Computed mean nearest-neighbour distance, elastic constant C13 and shear modulus, crystals that contain antimony

Below are calculated values of mean nearest-neighbour distance, elastic constant C13 and shear modulus for 12 crystals that contain antimony. All calculations used SevenNet-0 in SevenNet.

\begin{tabular}{lrrr}
\hline
crystal & mean nearest-neighbour distance (Å) & C13 (GPa) & shear modulus (GPa) \\
\hline
VSbO4 (I-4m2) & 2.008 & 97.73 & 47 \\
B6Sb5As (P3m1) & 2.227 & 79.38 & 44 \\
BaTaSbO6 (P312) & 2.097 & 45.76 & 35 \\
Mn2BiSb (P-6m2) & 2.787 & 30.00 & 26 \\
Al2Ga5SbAs6 (R3m) & 2.490 & 35.19 & 24 \\
Al2SbAs (P3m1) & 2.524 & 38.14 & 22 \\
Al2Ga4Sb3P3 (P-4m2) & 2.473 & 46.45 & 21 \\
AlSb (wurtzite) & 2.697 & 36.03 & 18 \\
GaIn3Sb2As2 (P3m1) & 2.690 & 28.99 & 13 \\
In2SbP (P-4m2) & 2.682 & 34.37 & 13 \\
GaIn6Sb7 (R3m) & 2.834 & 27.41 & 13 \\
In3TlSb4 (P3m1) & 2.870 & 26.01 & 11 \\
\hline
\end{tabular}

The shear modulus ranges from 11 GPa for In3TlSb4 to 47 GPa for VSbO4. Most crystals with a higher shear modulus also show a higher elastic constant C13. Mn2BiSb departs from the tendency relative to Al2Ga4Sb3P3: a higher shear modulus (26 GPa against 21 GPa) with a lower elastic constant C13 (30.00 GPa against 46.45 GPa).